Calculated transverse speed of sound and lattice parameter b are tabulated for 10 crystals of space group Pmmm that contain palladium. Calculations were done with EAM in LAMMPS.

```
crystal      transverse speed of sound (km/s)   b (Å)
Fe3Pd4Pt                                2.245  5.3769
Fe2Ni2PdPt3                             1.903  3.7782
CoNi4PdPt2                              2.079  3.6897
Fe3Ni7PdPt                              2.263  3.6708
FeCoNiPd                                2.361  3.6562
Co3Ni7PdPt                              2.495  3.6287
Co2PdPt                                 2.220  3.6268
Fe2CoNi4Pd                              2.462  3.6170
Co3Pd                                   2.398  3.5694
Ni3Pd                                   2.417  3.5590
```

The lattice parameter b ranges from 3.5590 Å for Ni3Pd to 5.3769 Å for Fe3Pd4Pt. A larger lattice parameter b mostly goes with a lower transverse speed of sound here.

Against this trend, the transverse speed of sound of Co3Ni7PdPt (2.495 km/s) is higher than that of Co3Pd (2.398 km/s), even though the lattice parameter b of Co3Ni7PdPt (3.6287 Å) is larger than that of Co3Pd (3.5694 Å). For CoNi4PdPt2 and Co3Ni7PdPt, the lattice parameter b is nearly identical (3.6897 Å, 3.6287 Å), while the transverse speed of sound is clearly different (2.079 km/s, 2.495 km/s). A mean lattice parameter b of 3.6571 Å is found for the 7 crystals that contain nickel, against 4.1910 Å for the rest.